For 11 crystals of space group P3m1, the bulk modulus, Poisson's ratio, shear modulus and elastic constant C11 were calculated with MACE-MPA-0 using MACE 0.3.16, and the results are given below.

| crystal | bulk modulus (GPa) | Poisson's ratio | shear modulus (GPa) | C11 (GPa) |
|---|---|---|---|---|
| Ti2TaSiC2 | 212.22 | 0.23 | 139 | 410.2 |
| ZrMoCN | 235.48 | 0.31 | 100 | 350.5 |
| MgZrN2 | 150.74 | 0.31 | 66 | 279.9 |
| AlGa3SbP3 | 68.44 | 0.29 | 34 | 106.5 |
| CoNiRuSi6 | 167.74 | 0.41 | 34 | 210.2 |
| Zn2CuO3 | 123.12 | 0.39 | 29 | 182.2 |
| AlGa3Sb3As | 52.36 | 0.28 | 27 | 88.2 |
| Al2In4Sb3P3 | 54.41 | 0.32 | 22 | 90.4 |
| BeHg2Te3 | 40.37 | 0.33 | 15 | 60.3 |
| ZnCd2Te3 | 36.96 | 0.34 | 14 | 58.2 |
| GaAuS2 | 58.79 | 0.41 | 11 | 65.0 |

The highest shear modulus in the table belongs to Ti2TaSiC2, at 139 GPa, and the lowest to GaAuS2, at 11 GPa. The shear modulus and the elastic constant C11 tend to rise together: a higher shear modulus usually goes with a higher elastic constant C11. The tendency does not hold for AlGa3SbP3 and Zn2CuO3. Although the shear modulus of AlGa3SbP3, 34 GPa, is higher than that of Zn2CuO3, 29 GPa, its elastic constant C11 of 106.5 GPa is lower than the 182.2 GPa of Zn2CuO3.